### Sheets that contain bismuth compared by minimum direct gap and ionisation energy

The minimum direct gap and ionisation energy of 10 sheets that contain bismuth were calculated with r2SCAN, using VASP, and are collected in the table. All structures were first relaxed using PBE+D3(BJ).

```
crystal                       form  minimum direct gap (eV)  ionisation energy (eV)
Bi2Te3                    2 layers                    0.785                    5.09
BiSb3Te6              single layer                    1.057                    5.14
Bi2Te2Se      parallel, Te over Se                    0.726                    5.21
Bi2Sb4Te6Se3          single layer                    1.209                    5.23
LaBiS2O                   2 layers                    0.837                    5.29
Bi2TeSe2                  2 layers                    0.988                    5.71
BiSb3Te2Se4           single layer                    1.313                    5.73
BiSbS3                single layer                    1.510                    6.09
Bi2Se3                single layer                    1.575                    6.20
NaBiCl4               single layer                    3.428                    7.88
```

Crystals with a higher ionisation energy mostly have a larger minimum direct gap as well. Compare LaBiS2O with BiSb3Te6: the ionisation energy is 5.29 eV and 5.14 eV respectively, so LaBiS2O has the higher ionisation energy, yet its minimum direct gap is smaller (0.837 eV against 1.057 eV). Crystals that contain tellurium (6 of them) have an average minimum direct gap of 1.013 eV, and the others one of 1.837 eV.